In this example we computed the density of states near the Fermi level and work function of 6 sheets that contain selenium. Every calculation used vdW-DF-cx and was run in VASP. All structures had been relaxed with PBE+D3(BJ) before we ran the calculations described here.

```
crystal	form	DOS within 0.2 eV of the Fermi level (states/eV per atom)	work function (eV)
VSe2	single layer	0.64	5.11
NbWSe4	single layer	0.60	5.46
VSnSe4	2 layers	0.50	5.51
NbSe2	2 layers	0.89	5.68
TiSnSe4	2 layers	0.22	5.88
ZrSnSe4	single layer	0.21	5.92
```

Next we compared the work function with the density of states near the Fermi level. Crystals with a larger work function mostly had a lower density of states near the Fermi level, though not in every case. The trend breaks for NbSe2 and NbWSe4. Although the work function of NbSe2 is larger (5.68 eV, compared with 5.46 eV for NbWSe4), the density of states near the Fermi level of NbSe2 is higher (0.89 states/eV per atom, compared with 0.60 states/eV per atom).